Computed longitudinal speed of sound, transverse speed of sound and density, crystals of space group Pmm2 that contain tellurium

For 7 crystals of space group Pmm2 that contain tellurium, longitudinal speed of sound, transverse speed of sound and density were calculated with PET-OMat-S, using UPET. The results are collected below.

```
crystal	longitudinal speed of sound (km/s)	transverse speed of sound (km/s)	density (g/cm³)
Cu3SbTe4	3.17	1.236	6.0
Mg2Hg2Te3S	3.16	1.585	5.5
Mg2Cd2Te3S	3.56	1.776	4.4
Cd4TeS3	3.74	1.814	4.9
Zn2Cd2Te3Se	3.44	1.814	5.4
Mg2Zn2Te3S	3.90	2.034	4.2
AlGaTeS2	3.71	2.280	3.6
```

In general, the transverse speed of sound decreases as the density increases, though not in every case. The trend does not always hold. Zn2Cd2Te3Se has a higher density than Mg2Cd2Te3S (5.4 g/cm³ against 4.4 g/cm³), yet its transverse speed of sound is higher: 1.814 km/s compared with 1.776 km/s. Going down the group in the series Mg2Zn2Te3S 2.034 km/s, Mg2Cd2Te3S 1.776 km/s, Mg2Hg2Te3S 1.585 km/s, the transverse speed of sound falls at each step. AlGaTeS2 has the highest transverse speed of sound in the table (2.280 km/s), and Cu3SbTe4 has the lowest transverse speed of sound (1.236 km/s).